Each of the 18 crystals that contain iron in the table was calculated with MACE-MPA-0 in MACE, and the columns give the resulting volume per atom, density and formation energy.

| crystal | structure | volume per atom (Å³) | density (g/cm³) | formation energy (eV/atom) |
|---|---|---|---|---|
| FePt | R-3m | 14.1 | 14.8 | -0.129 |
| In2Fe9GeC3 | P-3m1 | 11.4 | 8.2 | 0.053 |
| FeCu3 | Cu3Au type | 12.2 | 8.4 | 0.190 |
| La2ScFeSe6 | Fm-3m | 23.8 | 6.0 | -1.161 |
| FeCo3 | P-6m2 | 11.3 | 8.5 | 0.044 |
| MnFeB | Fmmm | 8.7 | 7.7 | -0.346 |
| Mn4Fe7RhSi4 | P-43m | 11.2 | 7.6 | -0.367 |
| MnFe3B4 | Pm | 7.8 | 7.1 | -0.422 |
| FeCo3Pt4 | P-4m2 | 13.7 | 15.4 | -0.096 |
| CrFeB8 | P2/m | 7.3 | 4.4 | -0.253 |
| Mg2FeH6 | Fm-3m | 7.2 | 2.8 | -0.365 |
| AlGaFe2Co4 | P4/mmm | 11.8 | 7.8 | -0.290 |
| Fe3Ni | R-3m | 11.7 | 8.0 | 0.023 |
| FeNiB2 | P2_1/m | 7.9 | 7.2 | -0.289 |
| FePtB | Fmmm | 10.8 | 13.4 | -0.105 |
| Sc3Zr2HfFeTe2 | Pm | 21.5 | 6.9 | -0.583 |
| Fe2PdPt | Pmmm | 14.1 | 12.2 | -0.148 |
| GaFe4Os2Sn | Amm2 | 13.8 | 11.9 | 0.160 |

As a tendency, the density grows with the formation energy across these crystals. The tendency does not hold for In2Fe9GeC3 and FePt. With 0.053 eV/atom against -0.129 eV/atom, In2Fe9GeC3 leads in formation energy, while its density of 8.2 g/cm³ is lower than the 14.8 g/cm³ of FePt.